The following values of the elastic constant C13 and effective hole mass refer to 10 crystals that contain oxygen and were obtained from PBE calculations performed with VASP.

| crystal | C13 (GPa) | hole mass (mₑ) |
|---|---|---|
| AlBO3 (R-3c) | 82.6 | 1.28 |
| SrHfAl2O6 (P4/mmm) | 106.4 | 0.84 |
| LaTi2TaO8 (I-4m2) | 111.2 | 1.36 |
| TiO2 (rutile) | 147.1 | 3.26 |
| CsLi6BiO6 (R-3m) | 31.7 | 1.72 |
| NaLi6BiO6 (R-3m) | 48.4 | 1.73 |
| TlAu3O2 (P-3m1) | 10.6 | 0.73 |
| RbAg3O2 (P-3m1) | 5.0 | 0.78 |
| HfGeO4 (I-4m2) | 129.1 | 3.86 |
| Sc2SeO2 (I4/mmm) | 37.5 | 0.50 |

The elastic constant C13 ranges from 5.0 GPa for RbAg3O2 to 147.1 GPa for TiO2. The elastic constant C13 and the effective hole mass tend to increase together: where the elastic constant C13 is higher, the effective hole mass is mostly larger too. SrHfAl2O6 and CsLi6BiO6 illustrate that the relation is not strict: SrHfAl2O6 has the higher elastic constant C13 of the two (106.4 GPa against 31.7 GPa), yet the smaller effective hole mass (0.84 mₑ against 1.72 mₑ).